Listed below are 12 point defects in crystals that contain nitrogen together with their defect formation energy and gap between filled and empty levels, as calculated with PBEsol using Quantum ESPRESSO.

| crystal | crystal structure | defect | defect formation energy (eV) | gap between filled and empty levels (eV) |
|---|---|---|---|---|
| InAlN2 | P3m1 | In vacancy, cell of 35 atoms | 6.46 | 0.0 |
| Sc2AlIn2N5 | R3m | In vacancy (site 2 of 2), cell of 39 atoms | 4.55 | 0.0 |
| Si2GeN4 | Pm | N vacancy (site 6 of 8), cell of 27 atoms | 4.45 | 0.0 |
| Ga3AlN4 | Amm2 | N vacancy (next to 4 Ga), cell of 31 atoms | 3.67 | 0.0 |
| InN | wurtzite | N vacancy, cell of 35 atoms | 1.50 | 0.0 |
| AlGaIn2N4 | P3m1 | In-on-Ga antisite, cell of 32 atoms | 1.05 | 0.6 |
| GaInN2 | P3m1 | In-on-Ga antisite (site 1 of 4), cell of 48 atoms | 0.94 | 0.2 |
| Cu4HN | P-42m | Li interstitial, +1.2% biaxial strain in the (001) plane, cell of 25 atoms | -0.62 | 0.0 |
| Sc2AlN3 | P-3m1 | Sc-on-Al antisite, cell of 24 atoms | -1.26 | 0.1 |
| GaAl3N4 | Pmn2_1 | Al-on-Ga antisite, cell of 32 atoms | -1.80 | 3.5 |
| Si3Ge3N8 | R3 | Si-on-Ge antisite, cell of 28 atoms | -2.48 | 3.1 |
| YScInN3 | P3m1 | Sc-on-In antisite, cell of 24 atoms | -4.23 | 0.9 |

- Of all entries, the In vacancy in InAlN2 shows the highest defect formation energy and the Sc-on-In antisite in YScInN3 the lowest, with values of 6.46 eV and -4.23 eV.
- The gap between filled and empty levels and the defect formation energy tend to move in opposite directions: where the gap between filled and empty levels is larger, the defect formation energy is mostly lower.
- One counterexample is the In-on-Ga antisite in AlGaIn2N4, whose gap between filled and empty levels of 0.6 eV is larger than that of the Li interstitial in Cu4HN (0.0 eV). Its defect formation energy of 1.05 eV is nevertheless higher than the -0.62 eV found for the Li interstitial in Cu4HN.

Only neutral defects are considered, and their energies assume atoms exchanged with the pure elements.